# Calculated effective hole mass, formation energy and effective electron mass of crystals that contain sulfur

We calculate the effective hole mass, formation energy and effective electron mass of 18 crystals that contain sulfur with PBE+D3(BJ), using VASP 6.6.1, and collect the values in the table below. The calculations do not produce the mean atomic mass. It comes directly from the chemical formula.

<table>
<tr><th>crystal</th><th>structure</th><th>mean atomic mass (u)</th><th>hole mass (mₑ)</th><th>formation energy (eV/atom)</th><th>electron mass (mₑ)</th></tr>
<tr><td>ZrPtS4</td><td>P-1</td><td>69</td><td>0.8</td><td>−0.99</td><td>0.904</td></tr>
<tr><td>ScHS2</td><td>Cmc2_1</td><td>28</td><td>0.5</td><td>−1.33</td><td>0.683</td></tr>
<tr><td>Mo2Se3S</td><td>P-6m2</td><td>77</td><td>1.1</td><td>−0.75</td><td>0.670</td></tr>
<tr><td>MoSeS</td><td>P3m1</td><td>69</td><td>0.8</td><td>−0.83</td><td>0.636</td></tr>
<tr><td>ZrHfSn3Se5S5</td><td>P3m1</td><td>79</td><td>0.3</td><td>−0.88</td><td>0.583</td></tr>
<tr><td>Hf3SeS5</td><td>P31m</td><td>86</td><td>0.6</td><td>−1.64</td><td>0.536</td></tr>
<tr><td>HfSeS</td><td>P3m1</td><td>97</td><td>0.3</td><td>−1.52</td><td>0.497</td></tr>
<tr><td>Bi2SeSCl2</td><td>Pmc2_1</td><td>100</td><td>0.8</td><td>−0.75</td><td>0.413</td></tr>
<tr><td>Sb2SeS2</td><td>Pnma</td><td>77</td><td>1.5</td><td>−0.34</td><td>0.385</td></tr>
<tr><td>PtSn2SeS5</td><td>P3m1</td><td>75</td><td>1.1</td><td>−0.46</td><td>0.371</td></tr>
<tr><td>As2Se2S</td><td>C2/m</td><td>68</td><td>0.2</td><td>−0.14</td><td>0.275</td></tr>
<tr><td>SbAsS2I2</td><td>P2_1/m</td><td>86</td><td>0.5</td><td>−0.45</td><td>0.272</td></tr>
<tr><td>GaS</td><td>R-3m</td><td>51</td><td>0.4</td><td>−0.72</td><td>0.192</td></tr>
<tr><td>As4Se3S3</td><td>Cm</td><td>63</td><td>0.4</td><td>−0.16</td><td>0.173</td></tr>
<tr><td>AlGa3Te2SeS</td><td>P3m1</td><td>75</td><td>0.3</td><td>−0.42</td><td>0.160</td></tr>
<tr><td>Ga2In2TeS3</td><td>Cm</td><td>74</td><td>0.3</td><td>−0.52</td><td>0.153</td></tr>
<tr><td>Ga6Se5S</td><td>Cm</td><td>70</td><td>0.2</td><td>−0.58</td><td>0.119</td></tr>
<tr><td>In3TeSeS</td><td>Cm</td><td>97</td><td>0.2</td><td>−0.43</td><td>0.089</td></tr>
</table>

A higher formation energy tends to go with a smaller effective electron mass in this table. Counter to this tendency, the effective electron mass of Sb2SeS2 (0.385 mₑ) is larger than that of Ga6Se5S (0.119 mₑ), even though the formation energy of Sb2SeS2 is higher (−0.34 eV/atom vs −0.58 eV/atom). Another exception involves As2Se2S and Ga2In2TeS3. The formation energy of As2Se2S is higher than that of Ga2In2TeS3, at −0.14 eV/atom versus −0.52 eV/atom, but its effective electron mass of 0.275 mₑ is larger than the 0.153 mₑ of Ga2In2TeS3.